The maximum shift of a host atom and gap between filled and empty levels shown here were obtained from PBE calculations in Quantum ESPRESSO for 17 point defects in crystals that contain zinc.

| crystal | crystal structure | defect | max. shift of a host atom (Å) | gap between filled and empty levels (eV) |
|---|---|---|---|---|
| ZnCd2S3 | Cmc2_1 | Cd-on-Zn antisite, cell of 24 atoms | 0.17 | 1.3 |
| ZnSe | wurtzite | Zn interstitial, cell of 37 atoms | 0.10 | 0.0 |
| Mg2Zn2CdO5 | R3m | Cd-on-Zn antisite (site 2 of 2), cell of 30 atoms | 0.20 | 0.5 |
| ZnSiN2 | P3m1 | Zn interstitial, cell of 37 atoms | 1.16 | 0.7 |
| Zn2Cd3SeS4 | R3m | S vacancy (site 3 of 4), cell of 29 atoms | 0.75 | 1.0 |
| ZnHgS2 | P3m1 | Hg-on-Zn antisite (site 2 of 3), cell of 36 atoms | 0.23 | 0.1 |
| Zn3CdO4 | P3m1 | Zn-on-Cd antisite, cell of 32 atoms | 0.23 | 0.3 |
| ZnTe | wurtzite | Zn interstitial, cell of 37 atoms | 0.07 | 0.2 |
| MgZn3O4 | Pm | Zn vacancy (site 1 of 3), cell of 31 atoms | 0.32 | 0.0 |
| MgZn2O3 | Cmc2_1 | O vacancy (site 3 of 3), cell of 23 atoms | 0.29 | 1.5 |
| ZnS | I-4m2 | S vacancy, −1.2% biaxial strain in the (001) plane, cell of 31 atoms | 0.31 | 2.0 |
| ZnCdSe2 | Pmc2_1 | Se vacancy (site 2 of 2), cell of 31 atoms | 0.73 | 1.1 |
| Mg2ZnCdO4 | P4/mmm | Mg-on-Cd antisite, cell of 32 atoms | 0.12 | 0.4 |
| MgZn4O5 | R3m | O vacancy (site 4 of 5), cell of 29 atoms | 0.26 | 1.2 |
| ZnSnO3 | R32 | Sn-on-Zn antisite, cell of 40 atoms | 0.26 | 0.0 |
| Mg2ZnO3 | P-3m1 | O vacancy (next to 3 Mg and 3 Zn), +1.2% biaxial strain in the (0001) plane, cell of 23 atoms | 0.15 | 2.0 |
| Zn4Te2SeS | Amm2 | Se vacancy, cell of 31 atoms | 0.82 | 1.1 |

The gap between filled and empty levels and the maximum shift of a host atom did not appear to be related in any clear way. Averaged over the 4 crystals that contain selenium, the maximum shift of a host atom was 0.60 Å. For the other crystals it was 0.29 Å. The Zn interstitial in ZnSiN2 had the largest maximum shift of a host atom of all the crystals, 1.16 Å, whereas the maximum shift of a host atom of the Zn interstitial in ZnTe was the smallest, 0.07 Å.